# Calculated work function and mean nearest-neighbour distance, films with (0001) faces

Runs in the unnamed code with PBEsol gave the work function and mean nearest-neighbour distance of the 11 films with (0001) faces listed in the table.

| crystal | crystal structure | film | work function (eV) | mean nearest-neighbour distance (Å) |
|---|---|---|---|---|
| TiNiO3(0001) | R-3 | 4.5 Å | 2.195 | 1.81 |
| Lu3Y2(0001) | – | 13 Å, Y at the surface | 3.407 | 3.35 |
| Te(0001) | P3_221 | 10.0 Å | 4.392 | 2.80 |
| CuPd(0001) | – | 8 Å, Pd at the surface | 5.363 | 2.52 |
| W4Mo(0001) | R-3m | 18.2 Å | 4.207 | 2.64 |
| Ba3Tl2Mo15Te15(0001) | – | 11 Å, Tl at the surface | 3.743 | 2.79 |
| Ba3Ca2Mo15Te15(0001) | – | 11 Å, Ca at the surface | 3.602 | 2.78 |
| BaMo3Te3(0001) | – | 11 Å, Ba at the surface | 3.348 | 2.79 |
| IrRu(0001) | – | 9 Å, Ir at the surface | 5.535 | 2.62 |
| Ag(0001) | P6_3/mmc | 4.7 Å | 4.691 | 2.84 |
| Cu(0001) | hcp | 10.3 Å | 4.944 | 2.51 |

- Of the crystals in the table, IrRu(0001) had the largest work function (5.535 eV) and TiNiO3(0001) the smallest work function (2.195 eV).
- The mean nearest-neighbour distance and the work function did not follow each other in any clear way here.
- Similar mean nearest-neighbour distance did not mean similar work function here. For BaMo3Te3(0001) and Ag(0001) the mean nearest-neighbour distance was 2.79 Å and 2.84 Å, while the work function was 3.348 eV and 4.691 eV.